Data on elastic constant C33, transverse speed of sound and elastic constant C13 for crystals that contain hafnium

Values of elastic constant C33, transverse speed of sound and elastic constant C13 are given for 8 crystals that contain hafnium. All were calculated with MACE-MPA-0 in MACE 0.3.16.

| crystal | structure | C33 (GPa) | transverse speed of sound (km/s) | C13 (GPa) |
|---|---|---|---|---|
| Hf8BN3O4 | R-3m | 321.5 | 2.6 | 155.5 |
| HfV5CN5 | P3m1 | 497.9 | 3.9 | 222.5 |
| Hf4Cr2BN | P-3m1 | 154.8 | 1.9 | 54.3 |
| HfTiCN | P3m1 | 490.9 | 3.7 | 100.0 |
| Sr2Hf3PbO9 | P4/mmm | 323.4 | 3.4 | 86.4 |
| HfWSi | I4mm | 176.2 | 2.2 | 138.3 |
| Mg2HfSiO6 | R3 | 236.1 | 3.9 | 63.5 |
| Sr2HfTiO6 | P4mm | 179.5 | 3.6 | 76.3 |

A higher elastic constant C33 mostly goes with a higher transverse speed of sound in this set. The tendency does not hold in every case. Compare Hf8BN3O4 and Sr2HfTiO6: the former has the higher elastic constant C33 (321.5 GPa against 179.5 GPa), but its transverse speed of sound is lower (2.6 km/s against 3.6 km/s). For HfWSi and Sr2HfTiO6, the elastic constant C33 is 176.2 GPa and 179.5 GPa respectively, nearly the same, whereas the transverse speed of sound is 2.2 km/s and 3.6 km/s.